Calculated values of the minimum direct gaps are presented for 10 crystals that contain germanium. The calculations were carried out with FLEUR at the PBE level. Structural relaxation was carried out beforehand at the rVV10 level. The mean atomic mass listed in the table is obtained from the composition alone and not from the calculations.

| crystal | minimum direct gap (eV) | mean atomic mass (u) |
|---|---|---|
| MgGe2SnO4 (P4mm) | 1.9 | 44.03 |
| GeS (Pnma) | 1.3 | 52.34 |
| GeSb2S4 (R3m) | 0.2 | 63.48 |
| Ge2SeS (Pmn2_1) | 1.2 | 64.07 |
| Sc2Ge2Te5 (P-3m1) | 0.8 | 97.02 |
| GeTe (wurtzite) | 1.2 | 100.11 |
| GeTe (rock salt) | 0.5 | 100.11 |
| GeBi2Sb2Se7 (P3m1) | 0.1 | 107.24 |
| Ge2Sb2Te5 (P-3m1) | 0.4 | 114.09 |
| GeSb4Te7 (P-3m1) | 0.2 | 121.07 |

Across the table, the minimum direct gap spans from 0.1 eV in GeBi2Sb2Se7 up to 1.9 eV in MgGe2SnO4. In broad terms, the mean atomic mass tends to be lower where the minimum direct gap is larger. Comparing GeTe (wurtzite) with GeSb2S4 illustrates a departure from the trend. With a minimum direct gap of 1.2 eV against 0.2 eV, GeTe (wurtzite) might be expected to follow the pattern, yet its mean atomic mass of 100.11 u is higher than the 63.48 u found for GeSb2S4. The mean minimum direct gap is 0.2 eV for the 4 crystals that contain antimony and 1.1 eV for all others.